For 11 crystals of space group P2/m, the table gives the mean nearest-neighbour distance, minimum optical phonon frequency and maximum zone-centre phonon frequency without LO shift that the unnamed code yields at the r2SCAN level.

```
crystal,mean nearest-neighbour distance (Å),min. optical phonon at Γ (cm⁻¹),"max. phonon at Γ, no LO shift (cm⁻¹)"
TaNbMo2,2.754,144,239.5
NbMo3,2.747,175,260.2
WMo3,2.729,139,264.6
HfVMo2,2.671,121,266.6
ZrVMo2,2.672,135,268.8
TiNbMo2,2.720,165,273.9
SiGe3,2.405,66,461.2
FeRuS4,2.248,184,463.0
Si3Ge,2.364,89,503.2
La4N3F3,2.434,-76,554.7
LiLaZrTiO6,2.086,-255,797.1
```

The mean nearest-neighbour distance ranges from 2.086 Å for LiLaZrTiO6 to 2.754 Å for TaNbMo2. Where the mean nearest-neighbour distance is larger, the maximum zone-centre phonon frequency without LO shift is usually lower. TiNbMo2 and HfVMo2 run against this tendency: TiNbMo2 has the larger mean nearest-neighbour distance of the two (2.720 Å against 2.671 Å), yet its maximum zone-centre phonon frequency without LO shift, 273.9 cm⁻¹, is higher than that of HfVMo2, 266.6 cm⁻¹. The tendency also fails for La4N3F3 and FeRuS4. Here La4N3F3 reaches 2.434 Å in mean nearest-neighbour distance against 2.248 Å for FeRuS4, so its mean nearest-neighbour distance is larger, yet its maximum zone-centre phonon frequency without LO shift is higher, with 554.7 cm⁻¹ against 463.0 cm⁻¹.

Negative numbers in the phonon table mark imaginary frequencies. Where one appears, the structure is not stable in the form given.